**Crystals that contain carbon: formation energy, density and volume per atom**

The 7 crystals that contain carbon in the table below were treated with PBE in GPAW, and their calculated formation energy, density and volume per atom are listed. Unlike the other columns, the mean atomic mass is obtained from the formula rather than from the calculations.

| crystal | structure | mean atomic mass (u) | formation energy (eV/atom) | density (g/cm³) | volume per atom (Å³) |
|---|---|---|---|---|---|
| TiWC2 | R-3m | 63.9 | -0.4862 | 10.333 | 10.3 |
| ZrMoCN | R3m | 53.3 | -0.7480 | 7.822 | 11.3 |
| Si6GeSn2C3 | Cm | 42.9 | 0.3599 | 4.044 | 17.6 |
| MoC | P6_3mc | 54.0 | 0.1979 | 7.482 | 12.0 |
| Al8Si3C3 | Cm | 24.0 | 0.1597 | 2.495 | 16.0 |
| CdPtC2 | P4/nmm | 82.9 | 0.8735 | 9.968 | 13.8 |
| Si3Ge5C4 | Pm | 41.3 | 0.4510 | 4.543 | 15.1 |

The volume per atom broadly decreases as the density increases across the table. This tendency is not without exceptions. Si6GeSn2C3 has a higher density than Al8Si3C3 (4.044 g/cm³ against 2.495 g/cm³), yet its volume per atom is larger (17.6 Å³ against 16.0 Å³).

The higher density of Si6GeSn2C3 compared with Al8Si3C3, despite its larger volume per atom, is explained by its mean atomic mass: 42.9 u as opposed to 24.0 u. The largest volume per atom in the table is that of Si6GeSn2C3 (17.6 Å³), and the smallest is that of TiWC2 (10.3 Å³). Crystals that contain silicon, of which there are 3, show a mean volume per atom of 16.2 Å³, against 11.9 Å³ for the rest of the table.